# Values of minimum direct gaps across crystals that contain sulfur

For this entry we calculated the minimum direct gaps of 13 crystals that contain sulfur, using HSE06+D3(BJ) as implemented in VASP. Keep in mind that the geometries were taken from a PBE relaxation done beforehand. Unlike the other columns, the mean atomic mass is simply worked out from the formula.

```
crystal     structure  minimum direct gap (eV)  mean atomic mass (u)
Cd5TeSeS3        Imm2                     1.34                  86.5
SiS2            I-42d                     4.46                  30.7
Zn2CdS3          P3m1                     2.55                  56.6
AlInS3            R3c                     2.52                  47.6
Cd6Se5S          P3m1                     1.54                  91.8
Zn2CdSe2S          Cm                     2.03                  72.2
Al3GaS6            R3                     3.11                  34.3
CdHgSeS          P3m1                     0.72                 106.0
Mg3ZnHg2S6       P3m1                     1.97                  61.0
Cd5Te2SeS2      I-4m2                     1.23                  96.0
Sb4Te3S3         C2/m                     0.65                  96.6
NaAgS            Pnma                     1.06                  54.3
AlInS3       P6_3/mmc                     2.00                  47.6
```

Crystals with a higher mean atomic mass tend to have a smaller minimum direct gap, though this is a tendency and not a strict rule. For Cd6Se5S and NaAgS the rule breaks down. The mean atomic mass is 91.8 u for Cd6Se5S and 54.3 u for NaAgS, while the minimum direct gap is 1.54 eV for Cd6Se5S and 1.06 eV for NaAgS, so the minimum direct gap of Cd6Se5S is larger.

The largest minimum direct gap belongs to SiS2, with 4.46 eV, and the smallest minimum direct gap to Sb4Te3S3, with 0.65 eV. For the 3 entries that contain tellurium, the mean minimum direct gap comes to 1.07 eV. For all other entries it is 2.20 eV.